### Properties of crystals of space group Cmc2_1: minimum direct gap and minimum optical phonon frequency

This table gives calculated minimum direct gap and minimum optical phonon frequency for 8 crystals of space group Cmc2_1. The calculations used r2SCAN+D3(BJ) and were run in the unnamed plane-wave code.

\begin{tabular}{lrr}
\hline
crystal & minimum direct gap (eV) & min. optical phonon at Γ (cm⁻¹) \\
\hline
In2Te3 & 0.7 & 24.29 \\
GaInTe3 & 0.9 & 24.31 \\
In2Se3 & 1.2 & 31.49 \\
In2O3 & 1.4 & 59.22 \\
In2S3 & 1.8 & 40.82 \\
GaInSeS2 & 2.1 & 39.48 \\
GaInO3 & 2.3 & 73.06 \\
GaInS3 & 2.4 & 42.92 \\
\hline
\end{tabular}

A higher minimum optical phonon frequency tends to go with a larger minimum direct gap, although the relation is not strict. Against this tendency, the minimum direct gap of In2O3 is smaller than that of GaInSeS2, 1.4 eV as opposed to 2.1 eV, even though In2O3 has the higher minimum optical phonon frequency of the two (59.22 cm⁻¹ as opposed to 39.48 cm⁻¹). Among these crystals, GaInO3 shows the highest minimum optical phonon frequency (73.06 cm⁻¹), while In2Te3 shows the lowest (24.29 cm⁻¹).